## Computed surface energy and mean nearest-neighbour distance of films that contain oxygen

Below are surface energy and mean nearest-neighbour distance of 9 films that contain oxygen, calculated with PET-OMAD-S using UPET.

```
crystal,crystal structure,film,surface energy (J/m²),mean nearest-neighbour distance (Å)
Al2O3(11-20),R3m,7.5 Å,1.7,1.797
WO3(11-20),P6/mmm,12.4 Å,1.3,1.823
YOF(0001),R-3m,18.8 Å,1.1,2.294
MgTaNbO6(100),P-42_1m,7.1 Å,1.1,1.910
Ba2ZrO4(100),I4/mmm,6.3 Å,1.0,2.228
CuO(101),P4_2/mmc,10.1 Å,0.7,1.866
TaNbO5(010),P2_1/m,7.7 Å,0.7,1.869
Ba2PbO4(001),I4/mmm,13.3 Å,0.6,2.302
CaSO4(100),Cmcm,3.5 Å,0.4,1.632
```

Of all entries, Ba2PbO4(001) has the largest mean nearest-neighbour distance (2.302 Å) and CaSO4(100) the smallest (1.632 Å). Sorting the table by mean nearest-neighbour distance leaves the surface energy without any clear pattern.